## Computed defect formation energy, maximum shift of a host atom and outward shift of the neighbours of selected iridium vacancies

This table reports calculated defect formation energy, maximum shift of a host atom and outward shift of the neighbours for 13 iridium vacancies. The calculations used PET-MAD-S 1.6 in UPET.

```
crystal     crystal structure                                                                              defect  defect formation energy (eV)  max. shift of a host atom (Å)  mean outward shift of neighbours (Å)
Nb3Ir                   Pm-3n                                                        Ir vacancy, cell of 31 atoms                          4.85                            0.0                                   0.0
Ta2NbIr               Heusler                                                        Ir vacancy, cell of 31 atoms                          4.65                            0.0                                   0.0
IrO2                 P4_2/mnm                                                        Ir vacancy, cell of 23 atoms                          3.88                            0.1                                   0.1
Ir3W                 P6_3/mmc                                                        Ir vacancy, cell of 23 atoms                          2.64                            0.1                                   0.0
IrRu                   P4/mmm                                                        Ir vacancy, cell of 31 atoms                          2.50                            0.0                                   0.0
Pt3IrSi4                   Pm                                                        Ir vacancy, cell of 31 atoms                          2.24                            0.2                                  -0.1
Ir                        fcc                                                        Ir vacancy, cell of 26 atoms                          2.05                            0.0                                   0.0
IrSb3                    Im-3                                                        Ir vacancy, cell of 31 atoms                          1.97                            0.1                                  -0.1
Al3Cu2Ir                 Cmmm                                                        Ir vacancy, cell of 23 atoms                          1.87                            0.1                                  -0.1
AlIr                     P3m1  Ir vacancy (site 1 of 4), −3% biaxial strain in the (0001) plane, cell of 31 atoms                          1.84                            0.2                                   0.0
SrIrP                   P2_13                                                        Ir vacancy, cell of 23 atoms                          1.82                            0.2                                   0.1
Be2AlGaIr4               R-3m                          Ir vacancy (next to 1 Al, 4 Be and 3 Ga), cell of 31 atoms                          1.72                            0.2                                  -0.1
MgAl2Ir               Heusler                                                        Ir vacancy, cell of 31 atoms                          1.39                            2.5                                  -0.1
```

Among the entries, the highest defect formation energy belongs to the Ir vacancy in Nb3Ir, at 4.85 eV, and the lowest to the Ir vacancy in MgAl2Ir, at 1.39 eV. For the majority of entries, a larger maximum shift of a host atom is accompanied by a lower defect formation energy.

Comparing the Ir vacancy in IrO2 with the Ir vacancy in Ir gives a counterexample. The maximum shift of a host atom of the Ir vacancy in IrO2 (0.1 Å) exceeds that of the Ir vacancy in Ir (0.0 Å), while the defect formation energy of the Ir vacancy in IrO2 (3.88 eV) is higher than that of the Ir vacancy in Ir (2.05 eV). For the 4 crystals that contain aluminium, the defect formation energy averages 1.71 eV. The other crystals average 2.96 eV. Defect energies are for neutral defects, with atoms exchanged against the pure elements.